## Table of volume per atom and degree of spin polarisation near the Fermi level for crystals of space group I4/mmm

Calculations with PBEsol, performed in GPAW, yield the volume per atom and degree of spin polarisation near the Fermi level of the 7 crystals of space group I4/mmm listed below.

```
crystal    volume per atom (Å³)  degree of spin polarisation (%)
ZrFe2Ge2                 14.530                            52.46
RbFe2As2                 19.869                            63.92
Ba2CuTeO6                13.319                            60.21
CsFe2As2                 20.930                            65.14
Fe2CoNi                  10.884                            30.45
Mn3Ga                    12.060                            49.27
KFe2As2                  18.895                            63.99
```

A larger volume per atom goes, as a rule, with a higher degree of spin polarisation near the Fermi level. An exception is ZrFe2Ge2 compared with Ba2CuTeO6. Although ZrFe2Ge2 has the larger volume per atom, 14.530 Å³ against 13.319 Å³, its degree of spin polarisation near the Fermi level of 52.46 % is lower than the 60.21 % of Ba2CuTeO6.

A mean degree of spin polarisation near the Fermi level of 64.35 % is found for the 3 crystals that contain arsenic, and one of 48.10 % for the rest. The highest degree of spin polarisation near the Fermi level in the table belongs to CsFe2As2, with 65.14 %, and the lowest to Fe2CoNi, with 30.45 %.